The following table collects the calculated Poisson's ratio, mean nearest-neighbour distance and elastic constant C33 of 10 crystals of space group P-6m2 that contain ruthenium. The calculations were carried out in VASP 6.6.1 at the PBEsol level.

```
crystal	Poisson's ratio	mean nearest-neighbour distance (Å)	C33 (GPa)
Pt3Ru3W2	0.30	2.70	631.6
Ir3Ru3W2	0.25	2.69	746.8
Al3Ru3W2	0.36	2.66	425.7
Pt3Ru5	0.35	2.64	521.4
RhRu3	0.26	2.62	658.7
PtRu5	0.28	2.61	609.5
CuRu5	0.28	2.60	519.8
CuRu3	0.29	2.60	463.9
NiRu5	0.27	2.58	605.2
NiPtRu2	0.34	2.56	483.0
```

- The Poisson's ratio and the elastic constant C33 tend to move in opposite directions across the table.
- An exception is Pt3Ru5 compared with CuRu3. Although Pt3Ru5 has the higher Poisson's ratio, 0.35 against 0.29, its elastic constant C33 of 521.4 GPa is higher than the 463.9 GPa of CuRu3.
- With respect to the Poisson's ratio, the extremes are Al3Ru3W2 at 0.36 and Ir3Ru3W2 at 0.25.